## Films with (100) faces compared by mean nearest-neighbour distance, minimum direct gap and ionisation energy

The following values of the mean nearest-neighbour distance, minimum direct gap and ionisation energy refer to 14 films with (100) faces and were obtained from r2SCAN calculations performed with VASP 6.6.1.

\begin{tabular}{lrrrrr}
\hline
crystal & crystal structure & film & mean nearest-neighbour distance (Å) & minimum direct gap (eV) & ionisation energy (eV) \\
\hline
AlGa2Sb3(100) & I-4m2 & 6.6 Å & 2.6569 & 0.661 & 4.94 \\
Hg3Te2Se(100) & I-4m2 & 6.8 Å & 2.7273 & 0.801 & 5.16 \\
Cs2PdI6(100) & I4/mmm & 8.9 Å & 2.9707 & 1.060 & 6.12 \\
CdAg2SiTe4(100) & I-42m & 12.5 Å & 2.6081 & 1.132 & 5.64 \\
CdHgS2(100) & Pmn2\_1 & 12.7 Å & 2.4953 & 1.435 & 5.95 \\
AlInP2(100) & Pmn2\_1 & 6.0 Å & 2.3780 & 1.712 & 5.74 \\
HfSnO4(100) & Cmmm & 16.9 Å & 2.0330 & 2.062 & 7.64 \\
Al2Ga3As5(100) & I-4m2 & 4.0 Å & 2.3880 & 2.069 & 5.65 \\
Al2AsP(100) & Pmn2\_1 & 7.9 Å & 2.3488 & 2.181 & 5.94 \\
ThSO(100) & P4/nmm & 7.9 Å & 2.4840 & 2.601 & 5.19 \\
GeO2(100) & Pbcn & 6.5 Å & 1.8230 & 2.741 & 8.82 \\
HfO2(100) & P4\_2/nmc & 7.1 Å & 2.0039 & 4.402 & 6.12 \\
Al2O3(100) & C2/m & 11.5 Å & 1.7829 & 5.435 & 7.22 \\
SiO2(100) & rutile & 8.4 Å & 1.7282 & 5.571 & 9.10 \\
\hline
\end{tabular}

Crystals with a larger mean nearest-neighbour distance tend, on the whole, to have a lower ionisation energy. An exception is Cs2PdI6(100) compared with ThSO(100): its mean nearest-neighbour distance is larger, 2.9707 Å against 2.4840 Å, yet its ionisation energy, 6.12 eV, is higher than the 5.19 eV of ThSO(100).

Separating the 6 crystals that contain oxygen from the others gives mean ionisation energy values of 7.35 eV and 5.64 eV respectively. Of all entries, the ionisation energy is highest for SiO2(100) and lowest for AlGa2Sb3(100), the values being 9.10 eV and 4.94 eV respectively.